We use VASP with HSE06 to calculate the minimum direct gaps of 10 crystals of space group Fd-3m that contain oxygen. The table shows the results. Before these calculations, we relax the crystal structures with PBEsol. We obtain the mean atomic mass from the formula, not from the calculations.

```
crystal,minimum direct gap (eV),mean atomic mass (u)
Lu2Si2O7,7.24,47
CsAlO2,6.17,48
La2Zr2O7,5.56,52
TiO2,4.87,27
KAlO2,4.55,25
Lu2Sn2O7,4.37,64
Lu2Zr2O7,3.91,59
KSbO3,3.35,42
CuReO4,2.89,52
NaAlO2,2.87,20
```

At 7.24 eV, the minimum direct gap of Lu2Si2O7 is the largest minimum direct gap in the table. The smallest minimum direct gap belongs to NaAlO2, with 2.87 eV. In this table, the minimum direct gap and the mean atomic mass show no clear relation. CuReO4 and NaAlO2 have nearly the same minimum direct gap (2.89 eV and 2.87 eV), but their mean atomic masses differ clearly (52 u and 20 u).